# The change in volume per atom and distance to the site's neighbours of point defects in crystals that contain arsenic

We calculated the change in volume per atom and distance to the site's neighbours of 9 point defects in crystals that contain arsenic with GFN1-xTB in tblite. The table reports the results.

| crystal | crystal structure | defect | change in volume (%) | mean distance to neighbours (Å) |
|---|---|---|---|---|
| GaInAsP | Cm | Te-doped, cell of 24 atoms | 2.21 | 2.789 |
| In6As5P | C222 | Sn-doped, cell of 24 atoms | 1.32 | 2.781 |
| Al2GaAs2P | Cm | 11.1% Te | 2.30 | 2.645 |
| In6AsP5 | Cm | S-doped, cell of 24 atoms | 0.86 | 2.613 |
| Al2AsP | P3m1 | Ge-doped, cell of 36 atoms | 0.89 | 2.600 |
| Ga4As3P | R3m | Ge-doped, −0.5% biaxial strain in the (0001) plane, cell of 32 atoms | 0.59 | 2.537 |
| In5As4P | Cm | 6.67% Zn | -0.35 | 2.532 |
| AlGa3As2P2 | Pm | 16.7% Si, +1.6% biaxial strain in the (001) plane | -0.13 | 2.305 |
| B6AsP5 | Cm | 10% Si | 1.27 | 1.985 |

Where the distance to the site's neighbours is larger, the change in volume per atom is usually larger too. Compare Ge-doped Ga4As3P with B6AsP5 with 10% Si. The distance to the site's neighbours is 2.537 Å for Ge-doped Ga4As3P and 1.985 Å for B6AsP5 with 10% Si. The change in volume per atom, however, is 0.59 % for Ge-doped Ga4As3P and 1.27 % for B6AsP5 with 10% Si, so it is smaller for Ge-doped Ga4As3P.